## Surface energy and mean nearest-neighbour distance across films that contain phosphorus

Listed here are 9 films that contain phosphorus together with their surface energy and mean nearest-neighbour distance, each obtained from a PET-OMat-S calculation in UPET.

| crystal | crystal structure | film | surface energy (J/m²) | mean nearest-neighbour distance (Å) |
|---|---|---|---|---|
| Al3In3SbAs3P2(10-10) | P31m | 6.2 Å | 0.520 | 2.4605 |
| AlIn4P5(11-20) | R3m | 6.2 Å | 0.644 | 2.4950 |
| V2PC(11-20) | P6_3/mmc | 4.6 Å | 2.360 | 2.0817 |
| Al2In3As4P(010) | Cm | 4.2 Å | 0.460 | 2.4573 |
| Al2Ga2AsP3(11-20) | R3m | 7.9 Å | 0.750 | 2.3676 |
| MnCoP(010) | Pnma | 5.1 Å | 2.079 | 2.2550 |
| Al3As2P(11-20) | P3m1 | 8.0 Å | 0.740 | 2.4010 |
| Al2In3As2P3(010) | Cm | 8.2 Å | 0.588 | 2.4439 |
| In3SbAsP(100) | Imm2 | 6.5 Å | 0.447 | 2.6675 |

Of the crystals in the table, V2PC(11-20) has the highest surface energy, at 2.360 J/m², and In3SbAsP(100) has the lowest, at 0.447 J/m². Crystals with a higher surface energy tend to have a smaller mean nearest-neighbour distance, though the trend is not strict. Compare AlIn4P5(11-20) with Al2In3As4P(010). The former has the higher surface energy, 0.644 J/m² against 0.460 J/m², but its mean nearest-neighbour distance is larger, 2.4950 Å against 2.4573 Å. Taking only the 6 crystals that contain arsenic, the surface energy averages 0.584 J/m², whereas the others average 1.694 J/m².